### Minimum optical phonon frequency and formation energy in crystals of space group Pmmn that contain oxygen

Listed below are 8 crystals of space group Pmmn that contain oxygen with their minimum optical phonon frequency and formation energy, as computed with MACE-MPA-0 in MACE 0.3.16.

| crystal | min. optical phonon at Γ (cm⁻¹) | formation energy (eV/atom) |
|---|---|---|
| CaZnO2 | -140 | -2.2374 |
| HfNbO4 | -137 | -3.0797 |
| ZnCuO2 | -133 | -0.9494 |
| Nb2O5 | 40 | -2.7369 |
| MgHgO2 | 48 | -1.5124 |
| InBO3 | 57 | -2.0558 |
| MgCdO2 | 88 | -1.9345 |
| ScBO3 | 129 | -3.0936 |

The minimum optical phonon frequency ranges from -140 cm⁻¹ for CaZnO2 to 129 cm⁻¹ for ScBO3. The values show no systematic dependence of the formation energy on the minimum optical phonon frequency. Imaginary phonon frequencies are listed in the table as negative numbers. Their presence shows that the structure, as given, is not stable.